Computed mean nearest-neighbour distance, shear modulus, Debye temperature and longitudinal speed of sound of selected crystals of space group Fm-3m

Calculations with PBE in VASP provide the mean nearest-neighbour distance, shear modulus, Debye temperature and longitudinal speed of sound of the 12 crystals of space group Fm-3m compiled below.

```
crystal     mean nearest-neighbour distance (Å)  shear modulus (GPa)  elastic Debye temperature (K)  longitudinal speed of sound (km/s)
Ba2HfTiO6                                2.1940               101.66                            518                                 6.4
Rb2TaNbO6                                2.2031               120.08                            588                                 7.1
SrCaSn2O6                                2.2142                85.48                            540                                 6.8
KLaHf2O6                                 2.2349                96.04                            492                                 6.3
Ba2LaNbO6                                2.2585                44.14                            355                                 5.5
Ba2ZrPbO6                                2.2928                74.00                            427                                 5.6
Ca6Ge2SO                                 2.6271                32.64                            379                                 5.6
K2ReCl6                                  2.6379                 6.23                            154                                 2.6
Tl2WCl6                                  2.6386                 5.43                            111                                 2.0
Rb2WCl6                                  2.6586                 5.29                            131                                 2.2
K2HfCl6                                  2.7140                 5.75                            151                                 2.6
Cs2AgAsCl6                               2.7954                 9.27                            171                                 3.2
```

With 2.7954 Å, Cs2AgAsCl6 shows the largest mean nearest-neighbour distance of the crystals listed, whereas Ba2HfTiO6 shows the smallest mean nearest-neighbour distance, 2.1940 Å. The data show a tendency for the mean nearest-neighbour distance to be smaller in crystals whose shear modulus is higher. The tendency does not hold for Cs2AgAsCl6 relative to Tl2WCl6: with 9.27 GPa against 5.43 GPa, Cs2AgAsCl6 has the higher shear modulus, but its mean nearest-neighbour distance of 2.7954 Å is larger than that of Tl2WCl6, 2.6386 Å.